Using MACE at the MACE-MPA-0 level, we have calculated the distance to the site's neighbours and change in volume per atom of 8 point defects in crystals that contain germanium, and the table below sets them side by side.

```
crystal  crystal structure                                              defect  mean distance to neighbours (Å)  change in volume (%)
Ge                     R-3  6.25% Mn, +2.4% biaxial strain in the (0001) plane                             2.59                 -1.22
Si3GeC2              I-4m2                          Bi-doped, cell of 30 atoms                             2.30                  4.97
Si3GeO8               C2/m                           B-doped, cell of 36 atoms                             1.95                  0.85
SiGe                    Cm                                            16.7% Bi                             2.69                  5.68
Ge7Sn                 Amm2                          Tl-doped, cell of 32 atoms                             2.64                  0.62
MgGeN2              Pna2_1                          Si-doped, cell of 32 atoms                             2.37                  4.17
HfGeO4                Cmmm                          Sb-doped, cell of 24 atoms                             2.03                  3.68
Si5GeN8                I-4                          Bi-doped, cell of 56 atoms                             2.20                  3.15
```

The distance to the site's neighbours does not appear to follow the change in volume per atom in any clear way across this table. In the table, SiGe with 16.7% Bi has the largest change in volume per atom and Ge with 6.25% Mn the smallest, with values of 5.68 % and -1.22 % respectively.